### Point defects in crystals that contain zirconium and their maximum gap near the Fermi level and defect formation energy

This section reports the maximum gap near the Fermi level and defect formation energy of 14 point defects in crystals that contain zirconium. The values were computed at the PBEsol level using Quantum ESPRESSO.

| crystal | crystal structure | defect | max. gap near the Fermi level (eV) | defect formation energy (eV) |
|---|---|---|---|---|
| Zr2HfTiO8 | I-4 | O vacancy (4-fold site), cell of 23 atoms | 2.553 | 5.7 |
| ZrHfSi2O8 | I-4 | Si vacancy (site 2 of 2), cell of 23 atoms | 3.785 | 14.3 |
| Ba2ZrTiO6 | P4mm | O vacancy (next to 2 Zr), cell of 29 atoms | 2.165 | 6.7 |
| ZrSiO4 | I4_1/amd | Si vacancy, cell of 35 atoms | 3.703 | 15.3 |
| BaNaZrNbO6 | F-43m | Na interstitial, cell of 31 atoms | 2.376 | 1.0 |
| ZrTi3O8 | Cmmm | O vacancy (site 2 of 3), cell of 23 atoms | 2.491 | 4.7 |
| ZrHf2TiO8 | C2/m | Hf vacancy, cell of 35 atoms | 2.302 | 16.9 |
| ZrO2 | rutile | O interstitial, cell of 25 atoms | 3.661 | 6.3 |
| ZrS2 | P2_1/c | Cu interstitial, cell of 25 atoms | 0.560 | 0.2 |
| Rb2Zr3OF12 | R-3m | Rb interstitial, cell of 37 atoms | 5.615 | 1.1 |
| Zr3HfO8 | Pmm2 | F interstitial, cell of 25 atoms | 3.849 | 0.8 |
| Zr2SN2 | P6_3/mmc | N-on-S antisite, cell of 30 atoms | 0.548 | 3.9 |
| Zr3TiO8 | I-42m | O interstitial, cell of 25 atoms | 3.056 | 1.7 |
| BaSrZrTiO6 | F-43m | O interstitial, cell of 31 atoms | 0.350 | 3.4 |

Knowing the defect formation energy of a crystal in this table says little about its maximum gap near the Fermi level. The 4 crystals that contain hafnium have a mean defect formation energy of 9.4 eV. For the others, the mean is 4.4 eV.